# Band gaps of crystals that contain potassium

This file covers 12 crystals that contain potassium. Their band gaps are results of calculations with PBE in Quantum ESPRESSO, not measured values. The geometries used here were obtained from an earlier relaxation with PBEsol. Mean atomic masses are included for reference. They follow from the formula of each crystal.

```
crystal	structure	mean atomic mass (u)	band gap (eV)
K4AgAuSbAs	Cm	82	1.091
K4AgAuAs2	C2/m	76	1.101
K3Bi2SbO9	P4/mmm	53	0.000
KNbO3	R-3	36	4.003
KLaZrNbO6	F-43m	46	0.000
CsKY2Cd2N4	I-42m	63	0.279
KLaZr2O6	Amm2	46	3.290
KLaRu2O6	Amm2	48	0.000
KAlSiO4	P6_3	23	4.657
KLaTi2O6	Amm2	37	1.898
KLaZr2O6	Pmm2	46	3.317
KLaSb	Imm2	100	0.000
```

Averaged over the 3 crystals that contain antimony, the band gap is 0.364 eV, while the remaining crystals average 2.061 eV. The band gap and the mean atomic mass broadly move in opposite directions: where the band gap is larger, the mean atomic mass is usually lower. One case that departs from this is K4AgAuAs2, whose band gap of 1.101 eV exceeds the 0.000 eV of KLaZrNbO6, while its mean atomic mass of 76 u is higher than the 46 u of KLaZrNbO6. A second departure from the tendency appears in the comparison of K4AgAuSbAs with KLaRu2O6. Here K4AgAuSbAs has the larger band gap (1.091 eV versus 0.000 eV), whereas its mean atomic mass, 82 u, is higher than the 48 u computed for KLaRu2O6.